Table of surface energy and mean nearest-neighbour distance: films with (001) faces

The table collects calculated surface energy and mean nearest-neighbour distance for 17 films with (001) faces. The method was SevenNet-l3i5, and the program SevenNet.

| crystal | crystal structure | film | surface energy (J/m²) | mean nearest-neighbour distance (Å) |
|---|---|---|---|---|
| LuS(001) | rock salt | 5.3 Å | 0.52 | 2.678 |
| MnS2(001) | Pa-3 | 5.4 Å | 0.57 | 2.276 |
| CaC2(001) | Cmcm | 4.8 Å | 0.66 | 1.721 |
| SnO2(001) | Fd-3m | 6.7 Å | 0.82 | 2.090 |
| GaCo2As(001) | P2_1 | 9.4 Å | 0.93 | 2.341 |
| Ga2O3(001) | C2/m | 22.6 Å | 0.99 | 1.876 |
| NiP2(001) | C2/c | 14.5 Å | 1.00 | 2.184 |
| TaNO(001) | C2/m | 6.4 Å | 1.10 | 1.944 |
| NiRuSiGe(001) | P2_1 | 9.5 Å | 1.23 | 2.354 |
| Ti2N(001) | I4_1/amd | 4.4 Å | 1.39 | 2.037 |
| NiRuGe2(001) | P2_1 | 14.2 Å | 1.48 | 2.440 |
| Ta3Si2Ge4(001) | C2 | 13.4 Å | 1.55 | 2.638 |
| RhO2(001) | rutile | 4.6 Å | 1.57 | 1.876 |
| ZrHfO4(001) | P2_1 | 5.2 Å | 1.81 | 1.997 |
| MnFe6(001) | C2/m | 16.9 Å | 2.64 | 2.404 |
| Ta2C(001) | Pbcn | 5.4 Å | 2.71 | 2.103 |
| TiW2(001) | Fmmm | 6.7 Å | 3.15 | 2.684 |

No crystal in the table exceeds TiW2(001) in surface energy, which reaches 3.15 J/m² there, and none falls below LuS(001), at 0.52 J/m². Knowing the surface energy of a crystal in this table tells us little about its mean nearest-neighbour distance. Compare Ta3Si2Ge4(001) and RhO2(001). Their surface energy is almost equal, at 1.55 J/m² and 1.57 J/m², whereas the mean nearest-neighbour distance is 2.638 Å for the one and 1.876 Å for the other.